For 9 crystals that contain silicon, the Poisson's ratio, elastic constant C33 and Young's modulus were calculated with SevenNet-l3i5 in SevenNet 0.13.0. The results are given below.

```
crystal     structure  Poisson's ratio  C33 (GPa)  Young's modulus (GPa)
TiSiC2            R3m            0.331     280.44                    161
SiC              P3m1            0.377     237.19                    127
ZrTaSiC           R3m            0.299     274.98                    209
Mg3ZnSi4N8       R-3m            0.269     448.60                    304
Mg4SiGe        P4/mmm            0.311      90.44                     64
Si7Ge5           P3m1            0.286     143.34                    105
Hf2SiGe3N8       R-3m            0.361     353.93                    184
CoNiRu2Si8        R3m            0.428     248.83                     69
Si7Sn5           P3m1            0.304     103.69                     69
```

In general, a higher Young's modulus goes with a higher elastic constant C33 in this table. Si7Ge5 is an exception to this: its Young's modulus is higher than that of CoNiRu2Si8 (105 GPa against 69 GPa), yet its elastic constant C33 is lower (143.34 GPa against 248.83 GPa). At 448.60 GPa, the elastic constant C33 of Mg3ZnSi4N8 is the highest in the set. The elastic constant C33 of Mg4SiGe, 90.44 GPa, is the lowest.

Some of these crystals exist only on paper. Calculations of this kind do not tell whether all of them can be made.